Point defects in crystals that contain nitrogen, calculated distance to the site's neighbours, change in volume per atom and density of states near the Fermi level

For 17 point defects in crystals that contain nitrogen, the distance to the site's neighbours, change in volume per atom and density of states near the Fermi level were calculated with PBE using VASP 6.6.1. The results are given below.

| crystal | crystal structure | defect | mean distance to neighbours (Å) | change in volume (%) | DOS within 0.4 eV of the Fermi level (states/eV per atom) |
|---|---|---|---|---|---|
| CaGaN | P4/nmm | 25% Zn | 1.90 | -0.209 | 0.165 |
| TaNbN2 | P-6 | Zr-doped, cell of 36 atoms | 2.11 | 0.495 | 0.107 |
| Ti3Mo5N8 | Pmm2 | 12.5% H | 2.21 | -0.003 | 0.414 |
| Ti3NbCN3 | R3m | 16.7% O | 2.22 | 0.607 | 0.466 |
| WN | WC type | Nb-doped, cell of 36 atoms | 2.22 | 0.239 | 0.520 |
| ZrTiN2 | Amm2 | Hf-doped, cell of 24 atoms | 2.24 | 1.397 | 0.407 |
| NbMoN2 | P6_3/mmc | O-doped, cell of 32 atoms | 2.25 | 0.295 | 0.363 |
| Nb3W2C2N3 | P3m1 | 25% B | 2.25 | 0.887 | 0.257 |
| ZrHf3N4 | I4/mmm | 25% C | 2.28 | 1.977 | 0.264 |
| Hf7TiC4N4 | Pmm2 | Zr-doped, cell of 32 atoms | 2.30 | 0.258 | 0.197 |
| Hf3CN2 | P-3m1 | 16.7% Zr, +0.8% biaxial strain in the (0001) plane | 2.31 | 0.279 | 0.273 |
| Zr2Hf5N7 | C2/m | 7.14% O | 2.35 | 0.141 | 0.320 |
| ZrTi4N5 | Immm | 12.5% Bi | 2.37 | 7.239 | 0.438 |
| HfTiCN | P4/mmm | Bi-doped, cell of 32 atoms | 2.40 | 3.853 | 0.277 |
| NbVCN | P3m1 | 11.1% Pb | 2.40 | 2.614 | 0.484 |
| Ta2N | P-31m | 5.56% Sb | 2.44 | 1.672 | 0.400 |
| NbN | NiAs type | 25% P | 2.53 | 11.587 | 0.398 |

Where the distance to the site's neighbours is larger, the change in volume per atom is usually larger as well. Zr2Hf5N7 with 7.14% O and Ti3NbCN3 with 16.7% O run against this tendency: Zr2Hf5N7 with 7.14% O has the larger distance to the site's neighbours (2.35 Å against 2.22 Å), yet its change in volume per atom is smaller (0.141 % against 0.607 %). Of the crystals listed, NbN with 25% P has the largest distance to the site's neighbours (2.53 Å) and CaGaN with 25% Zn the smallest distance to the site's neighbours (1.90 Å).